## Crystals that contain phosphorus: elastic constant C13 and elastic constant C11 from calculation

We calculated the elastic constant C13 and elastic constant C11 of 13 crystals that contain phosphorus using LDA as implemented in CP2K. The table below collects the values.

| crystal | C13 (GPa) | C11 (GPa) |
|---|---|---|
| BP (wurtzite) | 25 | 428 |
| AlSbPN (R3m) | 37 | 153 |
| Al2InSbP2 (I-4m2) | 53 | 129 |
| Al2AsP (P3m1) | 40 | 147 |
| Al2GaSb2P (P3m1) | 33 | 119 |
| GaInP2 (P3m1) | 39 | 135 |
| ZnPbP2 (I-42d) | 53 | 106 |
| CdSnP2 (I-42d) | 54 | 98 |
| Al3P2N (P3m1) | 58 | 174 |
| GaIn2AsP2 (P3m1) | 39 | 126 |
| B2PN (P3m1) | 58 | 491 |
| YScP2 (P4/mmm) | 31 | 188 |
| AlInP2 (P-4m2) | 62 | 143 |

The highest elastic constant C11 belonged to B2PN (491 GPa), the lowest to CdSnP2 (98 GPa). Knowing the elastic constant C13 of a crystal here said little about its elastic constant C11. For the 3 crystals that contain nitrogen, the average elastic constant C11 was 273 GPa. The remaining crystals averaged 162 GPa.